Below are 14 crystals with the cubic perovskite structure with their band gaps. The values come from G0W0@PBE calculations in VASP. The geometries used here come from relaxations with PBE. The mean atomic mass column is obtained from the formula, not from the calculations.

\begin{tabular}{lrr}
\hline
crystal & band gap (eV) & mean atomic mass (u) \\
\hline
CsCaF3 & 10.171 & 46.0 \\
CsSrF3 & 9.445 & 55.5 \\
LaAlO3 & 4.699 & 42.8 \\
TaAgO3 & 2.587 & 67.4 \\
BaZrO3 & 4.603 & 55.3 \\
KCdF3 & 5.983 & 41.7 \\
SrZrO3 & 4.894 & 45.4 \\
CsPbI3 & 2.250 & 144.2 \\
KNbO3 & 2.404 & 36.0 \\
CaTiO3 & 3.373 & 27.2 \\
CsCdF3 & 5.899 & 60.5 \\
KTaO3 & 3.193 & 53.6 \\
CsMgF3 & 10.216 & 42.8 \\
CsPbF3 & 4.710 & 79.4 \\
\hline
\end{tabular}

The band gap and the mean atomic mass appear unrelated for these crystals. The band gap ranges from 2.250 eV for CsPbI3 to 10.216 eV for CsMgF3.